Calculated mean nearest-neighbour distance, density and Fermi velocity in crystals of three elements

Calculated mean nearest-neighbour distance, density and Fermi velocity are given here for 8 crystals of three elements. The method is LDA, and the program is VASP. Unlike the other columns, the mean atomic mass follows directly from the formula.

\begin{tabular}{lrrrr}
\hline
crystal & mean nearest-neighbour distance (Å) & density (g/cm³) & mean atomic mass (u) & mean Fermi velocity (×10⁵ m/s) \\
\hline
ZrSeS (R3m) & 2.5901 & 5.05 & 67.42 & 1.912 \\
GaCuO2 (P3m1) & 1.8809 & 5.99 & 41.32 & 1.242 \\
In2SbN (P3m1) & 2.3216 & 6.63 & 91.35 & 4.515 \\
AlAg2Sn (P-6m2) & 2.6825 & 7.58 & 90.36 & 11.206 \\
TaSiC2 (P3m1) & 1.9489 & 8.08 & 58.26 & 3.316 \\
CrMoN2 (P-6m2) & 2.0584 & 8.29 & 43.99 & 2.713 \\
Al2CoIr (P4/mmm) & 2.4812 & 10.44 & 76.28 & 3.553 \\
ZnNiPt2 (C2/m) & 2.6057 & 16.09 & 128.56 & 3.502 \\
\hline
\end{tabular}

At 2.6825 Å, AlAg2Sn has the largest mean nearest-neighbour distance in the table. At the other end stands GaCuO2, with 1.8809 Å. Crystals with a larger mean nearest-neighbour distance mostly have a higher mean atomic mass as well. The rule has exceptions. Compare ZrSeS with In2SbN. The mean nearest-neighbour distance of ZrSeS is larger: 2.5901 Å against 2.3216 Å. The mean atomic mass of ZrSeS is lower: 67.42 u against 91.35 u. For ZrSeS the mean nearest-neighbour distance is 2.5901 Å, close to the 2.6057 Å of ZnNiPt2. The mean atomic mass of ZrSeS, 67.42 u, differs clearly from the 128.56 u of ZnNiPt2.